Calculated lattice parameter b, mean nearest-neighbour distance and band gap of crystals of space group P2/m that contain zinc

We report calculated lattice parameter b, mean nearest-neighbour distance and band gap for 9 crystals of space group P2/m that contain zinc. Calculations used PBE in SIESTA. Mean atomic masses are derived from the formulae and do not result from the calculations.

| crystal | b (Å) | mean nearest-neighbour distance (Å) | mean atomic mass (u) | band gap (eV) |
|---|---|---|---|---|
| ZnReS4 | 3.70 | 2.3487 | 63.31 | 0.000 |
| ZnCd5O6 | 3.32 | 2.3121 | 60.29 | 0.000 |
| MgZn4CdO6 | 3.11 | 2.1627 | 41.19 | 0.691 |
| Zn4SiSnO8 | 3.00 | 1.9582 | 38.31 | 1.650 |
| Mg3ZnCdO5 | 3.10 | 2.1526 | 33.07 | 2.030 |
| Mg2ZnGeO4 | 3.12 | 2.1700 | 31.33 | 1.710 |
| Mg5Zn | 3.13 | 2.9731 | 31.15 | 0.000 |
| Ca5ZnO6 | 3.37 | 2.3479 | 30.15 | 3.210 |
| Mg5ZnO6 | 3.03 | 2.1348 | 23.57 | 3.330 |

Among the listed crystals, lattice parameter b is largest for ZnReS4 (3.70 Å) and smallest for Zn4SiSnO8 (3.00 Å). In most cases the lattice parameter b is larger where the mean nearest-neighbour distance is larger. Compared with Ca5ZnO6, Mg5Zn has a larger mean nearest-neighbour distance (2.9731 Å against 2.3479 Å), while its lattice parameter b is smaller (3.13 Å against 3.37 Å). Crystals that contain magnesium (5 in total) show a mean lattice parameter b of 3.10 Å, compared with 3.35 Å for the others.